The table lists the surface energy and mean nearest-neighbour distance of 9 films with (001) faces that contain titanium, calculated with CHGNet 0.3.0 in the chgnet package.

```
crystal       crystal structure    film  surface energy (J/m²)  mean nearest-neighbour distance (Å)
TiGe2O6(001)                 C2  17.6 Å                  0.255                                 1.77
TiO2(001)                  Pnma   9.0 Å                  0.694                                 1.86
TiAl4(001)                 Immm   7.0 Å                  0.737                                 2.77
Ti(001)                     fcc   6.2 Å                  0.786                                 2.77
ZrTi4N5(001)               I4/m   6.5 Å                  0.797                                 2.09
TiN(001)              rock salt   6.4 Å                  0.852                                 2.08
Ti2Pd3(001)                Cmcm   9.1 Å                  0.880                                 2.63
TiSi2(001)                 Fddd  10.6 Å                  0.968                                 2.54
TiB(001)                   Pnma   9.1 Å                  2.136                                 2.02
```

The surface energy hardly separates Ti(001) (0.786 J/m²) from ZrTi4N5(001) (0.797 J/m²). Their mean nearest-neighbour distances, 2.77 Å and 2.09 Å, are clearly apart. The mean nearest-neighbour distance does not follow the surface energy in any clear way here.